## Density of states near the Fermi level, formation energy and mean nearest-neighbour distance of crystals that contain silicon

The table holds 12 crystals that contain silicon with their density of states near the Fermi level, formation energy and mean nearest-neighbour distance, all calculated with LDA using VASP.

```
crystal	DOS within 0.2 eV of the Fermi level (states/eV per atom)	formation energy (eV/atom)	mean nearest-neighbour distance (Å)
Hf3Si2 (P4/mbm)	0.67	-0.8678	2.586
ZrHfTa2Si4 (Pmm2)	0.44	-0.3879	2.700
BeSiN2 (P-6m2)	0.10	-0.4489	1.673
NiPdSi2 (Pmc2_1)	0.26	-0.6073	2.311
Ni3PtSi3Ge (Pm)	0.29	-0.5775	2.305
NiPt2Si6 (P-3m1)	0.29	-0.4641	2.386
SiSn (I-4m2)	0.40	0.2825	2.749
ZrHfTi2Si4 (Pm)	0.28	-0.8962	2.505
TiPdSi2 (P4/mmm)	0.45	-0.6086	2.631
Ti3NbSi4 (Pmmm)	0.57	-0.5702	2.571
NiPtSi2 (P4mm)	0.25	-0.5607	2.337
Hf2Si3Ge (C2)	0.30	-0.5843	2.627
```

- The density of states near the Fermi level and the mean nearest-neighbour distance tend to rise together in this table, although a few rows break the pattern.
- One exception is Hf3Si2: its density of states near the Fermi level is higher than that of SiSn (0.67 states/eV per atom against 0.40 states/eV per atom), yet its mean nearest-neighbour distance is smaller (2.586 Å against 2.749 Å).
- Of all rows, Hf3Si2 shows the highest density of states near the Fermi level, at 0.67 states/eV per atom. The lowest density of states near the Fermi level belongs to BeSiN2, at 0.10 states/eV per atom.

Some of these crystals exist only on paper, and nothing in these calculations tells me whether they can be made.